# Table: density, minimum direct gap and volume per atom for crystals with the spinel structure

We ran LDA calculations in SIESTA on 8 crystals with the spinel structure and collected their density, minimum direct gap and volume per atom in the table below.

| crystal | density (g/cm³) | minimum direct gap (eV) | volume per atom (Å³) |
|---|---|---|---|
| MgAl2O4 | 3.6 | 5.49 | 9.3 |
| Mg2SiO4 | 3.6 | 5.14 | 9.2 |
| Al2CdS4 | 3.7 | 2.47 | 18.9 |
| MgAl2S4 | 2.6 | 2.39 | 18.5 |
| ZnAl2S4 | 3.3 | 2.35 | 17.6 |
| MgIn2O4 | 6.0 | 1.93 | 12.7 |
| Al2CdSe4 | 5.1 | 1.56 | 22.3 |
| MgIn2Se4 | 5.3 | 0.80 | 25.5 |

The largest volume per atom belongs to MgIn2Se4, with 25.5 Å³, and the smallest volume per atom to Mg2SiO4, with 9.2 Å³. On the whole, the minimum direct gap goes down as the volume per atom goes up. Expect some exceptions.

Take Al2CdS4 (volume per atom 18.9 Å³, minimum direct gap 2.47 eV) and MgIn2O4 (volume per atom 12.7 Å³, minimum direct gap 1.93 eV). The first has the larger volume per atom, but its minimum direct gap is larger, which goes against the trend. Averaged over the 3 crystals that contain oxygen, the volume per atom is 10.4 Å³, compared with 20.6 Å³ for the remaining ones.